The table contains 10 crystals of two elements. For each crystal it shows the mean nearest-neighbour distance and Young's modulus, calculated with PBEsol+D3(BJ) in SIESTA 5.4.2.

| crystal | mean nearest-neighbour distance (Å) | Young's modulus (GPa) |
|---|---|---|
| Al2O3 (R-3c) | 1.86 | 391 |
| GeO2 (rutile) | 1.90 | 178 |
| SrO (rock salt) | 2.55 | 164 |
| GaAs (Pa-3) | 2.43 | 113 |
| InAs (Pa-3) | 2.63 | 69 |
| HgF2 (fluorite) | 2.36 | 53 |
| InSe (R3m) | 2.65 | 45 |
| HgTe (zinc blende) | 2.81 | 37 |
| CuCl (rock salt) | 2.48 | 33 |
| CdTe (wurtzite) | 2.78 | 32 |

The table shows a tendency for the mean nearest-neighbour distance to decrease as the Young's modulus increases. Some crystals do not fit this tendency. Compare SrO and HgF2. SrO has the higher Young's modulus, 164 GPa against 53 GPa. Its mean nearest-neighbour distance, however, is larger: 2.55 Å against 2.36 Å. A further exception is InAs compared with CuCl. The Young's modulus of InAs is higher (69 GPa versus 33 GPa), while its mean nearest-neighbour distance is larger (2.63 Å versus 2.48 Å).